# The densities of states near the Fermi level of crystals of four elements from calculation

We start with 7 crystals of four elements. Their densities of states near the Fermi level were calculated with vdW-DF-cx in Quantum ESPRESSO 7.5, and the table shows the results. The structures themselves come from an earlier relaxation with PBE, not from the method used for the properties. The mean atomic mass, by contrast, is not a result of the calculations. It can be found from the formula.

```
crystal            DOS within 0.2 eV of the Fermi level (states/eV per atom)  mean atomic mass (u)
Al4Bi2SbP (P3m1)                                                       0.052                    85
WMoSi2Ge2 (P4mm)                                                       0.159                    80
GaInAsN (Pmm2)                                                         0.243                    68
CaCo2CO (Fmmm)                                                         0.477                    37
Nb4BPS2 (P-3m1)                                                        0.511                    60
Ba2Pd4Bi3P (P4mm)                                                      0.554                   136
Nb4BPTe2 (P-3m1)                                                       0.573                    84
```

Nb4BPTe2 stands out with the highest density of states near the Fermi level in the table (0.573 states/eV per atom), while the lowest density of states near the Fermi level belongs to Al4Bi2SbP (0.052 states/eV per atom). In this table the density of states near the Fermi level and the mean atomic mass show no clear relation to each other.